Below are calculated values of the defect formation energy and maximum shift of a host atom for 11 boron interstitials. The method is PBEsol, and the program is Quantum ESPRESSO 7.5.

```
crystal    crystal structure                                                                      defect  defect formation energy (eV)  max. shift of a host atom (Å)
RuO2                P4_2/mnm                                            B interstitial, cell of 25 atoms                          -1.4                          0.325
Zr3Ti2Si3           P6_3/mcm                                            B interstitial, cell of 33 atoms                          -0.7                          0.032
Pd3Ru               P6_3/mmc                                            B interstitial, cell of 25 atoms                          -0.5                          0.135
Nb2C                    Pnma                                            B interstitial, cell of 25 atoms                          -0.5                          0.077
VIr                   P4/mmm  B interstitial, +0.75% biaxial strain in the (001) plane, cell of 33 atoms                           0.1                          0.361
AlRu               CsCl type                                            B interstitial, cell of 33 atoms                           0.9                          0.470
HfZn2            cubic Laves                                            B interstitial, cell of 25 atoms                           1.4                          0.612
ZrSiTe                P4/nmm                                            B interstitial, cell of 25 atoms                           2.2                          0.162
Nb2CN                  P-3m1                                            B interstitial, cell of 49 atoms                           2.3                          0.399
ZrN                rock salt                                            B interstitial, cell of 33 atoms                           3.9                          1.483
ZrTi4N5                 R-3m                                            B interstitial, cell of 41 atoms                           4.7                          0.449
```

The defect formation energy ranges from -1.4 eV for the B interstitial in RuO2 to 4.7 eV for the B interstitial in ZrTi4N5. Crystals with a larger maximum shift of a host atom mostly have a higher defect formation energy as well. There are exceptions. The tendency fails for the B interstitial in RuO2 and the B interstitial in Nb2C. Of the two, the B interstitial in RuO2 has the larger maximum shift of a host atom, with 0.325 Å against 0.077 Å. But the defect formation energy of the B interstitial in RuO2 is lower: -1.4 eV against -0.5 eV. Among the crystals, 3 contain nitrogen. Their mean defect formation energy is 3.6 eV, against 0.2 eV for the rest. Only neutral defects are considered. Atoms removed or added are exchanged with the pure elements.